Computed mean nearest-neighbour distance, density and density of states near the Fermi level for crystals that contain indium

Below are 7 crystals that contain indium. Their mean nearest-neighbour distance, density and density of states near the Fermi level were calculated with revPBE+D3(BJ). The program was CP2K 2026.2.

```
crystal,structure,mean nearest-neighbour distance (Å),density (g/cm³),DOS within 0.2 eV of the Fermi level (states/eV per atom)
InB2AsP2,P3m1,2.08,4.9,0.25
Al2InAsN2,P3m1,2.03,5.2,0.17
InBAs2,R3m,2.22,5.6,0.12
In3SbPN,P3m1,2.41,5.7,0.19
In2O,Pn-3m,2.20,6.2,0.53
InSb,Pmmn,3.00,7.2,0.57
InPbTe2,P4/mmm,3.15,7.6,0.40
```

The density ranges from 4.9 g/cm³ for InB2AsP2 to 7.6 g/cm³ for InPbTe2. As a rule, a larger mean nearest-neighbour distance goes with a higher density in this table.

Not every pair follows the trend. For InB2AsP2, the mean nearest-neighbour distance is 2.08 Å and the density is 4.9 g/cm³. For Al2InAsN2, they are 2.03 Å and 5.2 g/cm³. So InB2AsP2 has the larger mean nearest-neighbour distance but the lower density. Averaged over the 3 crystals that contain arsenic, the density is 5.2 g/cm³. Averaged over the others, it is 6.7 g/cm³.